Calculated minimum direct gap, refractive index and maximum zone-centre phonon frequency without LO shift for crystals of space group P4/mmm that contain bromine

Here are 7 crystals of space group P4/mmm that contain bromine with their minimum direct gap, refractive index and maximum zone-centre phonon frequency without LO shift. The values come from PBEsol calculations run in VASP 6.6.1.

| crystal | minimum direct gap (eV) | long-wavelength refractive index | max. phonon at Γ, no LO shift (cm⁻¹) |
|---|---|---|---|
| RbKIBr | 4.0 | 1.66 | 113.28 |
| K2PtBr4 | 1.4 | 1.77 | 235.58 |
| CsRbIBr | 3.8 | 1.65 | 84.14 |
| NaLiBr2 | 4.4 | 1.79 | 190.12 |
| Cs2PdBr4 | 1.4 | 1.73 | 252.42 |
| BaNa4S2Br2 | 2.1 | 1.81 | 306.39 |
| Rb2PdBr4 | 1.3 | 1.75 | 254.73 |

As a rule, though with exceptions, the maximum zone-centre phonon frequency without LO shift is higher where the refractive index is higher. NaLiBr2 and Cs2PdBr4 go against this. NaLiBr2 has the higher refractive index of the two (1.79 against 1.73), yet its maximum zone-centre phonon frequency without LO shift is lower: 190.12 cm⁻¹ against 252.42 cm⁻¹.

Of all the crystals here, CsRbIBr has the lowest refractive index, 1.65, and BaNa4S2Br2 the highest, 1.81. The 3 crystals that contain rubidium have a mean refractive index of 1.69, the others one of 1.77. One caveat: these calculations say nothing about whether every crystal here can be made, and some are known only on paper.